Films that contain phosphorus: band gap, electron affinity and ionisation energy

Here we compare 10 films that contain phosphorus by their band gap, electron affinity and ionisation energy. Every value comes from an RPBE calculation in SIESTA. We take the structures as relaxed with PBE and do not relax them again.

```
crystal	crystal structure	film	band gap (eV)	electron affinity (eV)	ionisation energy (eV)
Al5As4P(100)	Imm2	6.0 Å	0.3	4.83	5.1
Ga2AsP(11-20)	R3m	6.0 Å	0.5	4.54	5.0
AlGa4P5(100)	I-4m2	5.8 Å	0.5	4.71	5.3
GaAlP2(11-20)	R3m	5.8 Å	0.6	4.84	5.4
BP(10-10)	wurtzite	13.9 Å	0.6	4.30	4.9
In5As2P2N(11-20)	R3m	6.2 Å	0.7	4.03	4.7
AlB2P3(11-20)	P3m1	6.8 Å	0.8	4.43	5.2
La2ZnP2Te(11-20)	P-6m2	6.9 Å	0.8	2.96	3.7
AlGaPN(11-20)	P3m1	5.3 Å	1.1	4.09	5.2
Ga2In3As2P3(100)	Imm2	8.3 Å	1.2	3.64	4.9
```

The largest band gap belongs to Ga2In3As2P3(100) (1.2 eV) and the smallest to Al5As4P(100) (0.3 eV). Crystals with a larger electron affinity mostly have a smaller band gap. Compare GaAlP2(11-20) with Ga2AsP(11-20). The electron affinity is larger for GaAlP2(11-20), 4.84 eV against 4.54 eV, and still the band gap of GaAlP2(11-20) is larger: 0.6 eV against 0.5 eV. The electron affinity barely separates In5As2P2N(11-20) (4.03 eV) from AlGaPN(11-20) (4.09 eV). The band gap does, with 0.7 eV against 1.1 eV.